SIESTA calculations with LDA provided the mean nearest-neighbour distance and band gap of the 11 crystals that contain magnesium in the table.

\begin{tabular}{lrrr}
\hline
crystal & structure & mean nearest-neighbour distance (Å) & band gap (eV) \\
\hline
MgZnSnO4 & Imma & 2.005 & 0.96 \\
MgCrPBr & Pmm2 & 2.412 & 0.00 \\
Mg2Sc2Te2S3 & P-3m1 & 2.526 & 1.45 \\
Mg4Se3S & P-6m2 & 2.563 & 2.15 \\
LiMgP & half-Heusler & 2.576 & 1.49 \\
MgCdTeSe & Pmm2 & 2.646 & 1.27 \\
MgPbS2 & Pmmn & 2.649 & 1.09 \\
Mg8Se5S3 & I4/mmm & 2.653 & 1.95 \\
NaMgAs & P4/nmm & 2.744 & 1.06 \\
Na2Mg5Sn3 & I4/mmm & 2.959 & 0.00 \\
MgSc & CsCl type & 3.039 & 0.00 \\
\hline
\end{tabular}

The values show no systematic dependence of the mean nearest-neighbour distance on the band gap. The largest and smallest values of the mean nearest-neighbour distance are those of MgSc (3.039 Å) and MgZnSnO4 (2.005 Å).